The volume per atom, minimum direct gap and density below are computed values. We got them with LDA in VASP, for 13 crystals of space group C2/m that contain oxygen. The mean atomic mass is just the formula, worked out. No calculation needed.

| crystal | volume per atom (Å³) | minimum direct gap (eV) | density (g/cm³) | mean atomic mass (u) |
|---|---|---|---|---|
| Ba4ZrSnO8 | 16.159 | 3.567 | 6.51 | 63.37 |
| ZrTi3O8 | 10.676 | 1.926 | 4.70 | 30.23 |
| Ba2LaTaO6 | 15.489 | 3.648 | 7.40 | 69.05 |
| AlInO3 | 10.623 | 2.260 | 5.93 | 37.96 |
| Ba2TaBiO6 | 15.197 | 2.303 | 8.31 | 76.06 |
| VCd2AsO7 | 13.465 | 2.856 | 5.19 | 42.06 |
| Nb2O5 | 13.969 | 2.600 | 4.51 | 37.97 |
| La2YAlO6 | 12.552 | 4.248 | 6.48 | 48.97 |
| AlInCu2O4 | 11.473 | 1.332 | 6.02 | 41.61 |
| Li2TaVO6 | 10.594 | 1.630 | 5.36 | 34.18 |
| ScAlO3 | 10.097 | 3.995 | 3.94 | 23.99 |
| Hf2SiGeO8 | 10.291 | 1.602 | 7.88 | 48.81 |
| AgBiO2 | 17.306 | 1.835 | 8.37 | 87.21 |

Sort by the volume per atom and look at the minimum direct gap. It jumps around. No clear relation. Here's a pair worth a look. Volume per atom: 10.097 Å³ for ScAlO3, 10.291 Å³ for Hf2SiGeO8. Close. Minimum direct gap: 3.995 eV and 1.602 eV. Not close.